This entry holds the change in volume per atom, density of states near the Fermi level and maximum atomic spin moment of 8 point defects in crystals that contain nickel, as calculated with PBE in the unnamed plane-wave code.

| crystal | crystal structure | defect | change in volume (%) | DOS within 0.4 eV of the Fermi level (states/eV per atom) | max. spin moment of an atom (μB) |
|---|---|---|---|---|---|
| NiPd | R-3m | 25% Cd | 3.889 | 1.3 | 0.835 |
| CoNiPt | P3m1 | Cu-doped, cell of 27 atoms | -1.240 | 1.2 | 1.898 |
| FeNi | Cmmm | Cu-doped, cell of 36 atoms | 0.025 | 0.9 | 2.744 |
| Al2CoNi | Heusler | Fe-doped, cell of 32 atoms | 0.051 | 0.5 | 0.833 |
| Fe2CoNi3Pt2 | C2/m | 12.5% Zn | 0.410 | 0.9 | 2.965 |
| Fe2Ni3 | R-3m | 8.33% Mn | 0.891 | 1.1 | 3.223 |
| Fe2Ni5 | Immm | 20% Co | -0.068 | 1.0 | 2.693 |
| TaNb2Co8Ni | Pmm2 | 6.25% Mn | 0.343 | 0.9 | 1.856 |

The change in volume per atom is largest for NiPd with 25% Cd, with 3.889 %, and smallest for Cu-doped CoNiPt, with -1.240 %. There is no clear link between change in volume per atom and density of states near the Fermi level in this set. The mean change in volume per atom is -0.109 % for the 4 crystals that contain cobalt and 1.184 % for the rest.